For 6 crystals of space group P-3m1 that contain nickel, the elastic constant C13, lattice parameter a, c-axis product of resistivity and mean free path and elastic constant C12 given below were obtained from PBEsol calculations carried out in the unnamed code.

| crystal | C13 (GPa) | a (Å) | c-axis product of resistivity and mean free path (×10⁻¹⁶ Ω m²) | C12 (GPa) |
|---|---|---|---|---|
| Ti3Ni2 | 114.58 | 4.0846 | 10.7 | 125.6 |
| Al3Ni2Ru | 104.46 | 4.1030 | 10.2 | 138.1 |
| Al3Ni2Rh | 103.78 | 4.1083 | 7.5 | 135.0 |
| NiPdSn2 | 96.80 | 3.9953 | 17.8 | 112.1 |
| Al3NiCu2 | 73.67 | 4.1271 | 12.9 | 101.7 |
| NiAgSn2 | 72.14 | 4.0765 | 15.7 | 80.0 |

A higher elastic constant C13 is, for most entries, accompanied by a higher elastic constant C12. Ti3Ni2 and Al3Ni2Ru run counter to this tendency. With 114.58 GPa, Ti3Ni2 has a higher elastic constant C13 than Al3Ni2Ru with 104.46 GPa, but a lower elastic constant C12: 125.6 GPa compared with 138.1 GPa. Separating the 3 crystals that contain aluminium from the others gives mean elastic constants C12 of 124.9 GPa and 105.9 GPa, respectively.